The table lists the effective hole mass and effective electron mass of 7 single layers, calculated with r2SCAN in GPAW. Before these calculations, the structures were relaxed with rev-vdW-DF2.

| crystal | hole mass (mₑ) | electron mass (mₑ) |
|---|---|---|
| Pb2TeSe | 0.14 | 0.2 |
| Sn4SeS3 | 0.23 | 0.2 |
| ScGe2SbSe5 | 0.37 | 0.3 |
| WS2 | 0.41 | 0.3 |
| W2TeSe3 | 0.46 | 0.5 |
| MoTe2 | 0.67 | 0.6 |
| LiSbO2 | 0.73 | 0.3 |

The effective hole mass mostly rose with the effective electron mass across the table. An exception appeared between W2TeSe3 and LiSbO2. The effective electron mass was 0.5 mₑ for W2TeSe3 and 0.3 mₑ for LiSbO2, but the effective hole mass was 0.46 mₑ and 0.73 mₑ, so the effective hole mass of W2TeSe3 was smaller. Averaged over the 4 crystals that contain selenium, the effective hole mass was 0.30 mₑ, against 0.60 mₑ for the rest.